## Calculated longitudinal speed of sound, Grüneisen parameter, transverse speed of sound and bulk modulus for crystals that contain iron

This entry records longitudinal speed of sound, Grüneisen parameter, transverse speed of sound and bulk modulus of 8 crystals that contain iron. The values were calculated with PET-OMAD-S, using UPET 0.3.1.

| crystal | longitudinal speed of sound (km/s) | Grüneisen parameter at 300 K | transverse speed of sound (km/s) | bulk modulus (GPa) |
|---|---|---|---|---|
| FeW2B2 (Immm) | 6.26 | 1.786 | 3.581 | 323.0 |
| Mn3Fe (Cu3Au type) | 7.05 | 2.249 | 3.723 | 279.6 |
| Ti4Fe3Re (Im-3m) | 5.96 | 1.664 | 3.152 | 193.1 |
| FeAs2 (Pnnm) | 5.87 | 1.237 | 3.466 | 142.3 |
| Zr2Fe (I4/mcm) | 4.52 | 1.160 | 1.843 | 117.0 |
| FeTe2 (Pa-3) | 4.97 | 1.340 | 3.005 | 109.2 |
| Mg2FeH6 (Fm-3m) | 7.46 | 2.182 | 4.651 | 77.5 |
| BaFe2As2 (I4/mmm) | 4.30 | 1.819 | 2.390 | 76.3 |

- On the whole, a higher transverse speed of sound went with a higher longitudinal speed of sound in this table.
- The comparison of FeAs2 with Ti4Fe3Re ran the other way. With 3.466 km/s against 3.152 km/s, FeAs2 had the higher transverse speed of sound, yet its longitudinal speed of sound of 5.87 km/s was lower than the 5.96 km/s of Ti4Fe3Re.
- At the top of the range in transverse speed of sound stood Mg2FeH6 with 4.651 km/s, and at the bottom Zr2Fe with 1.843 km/s.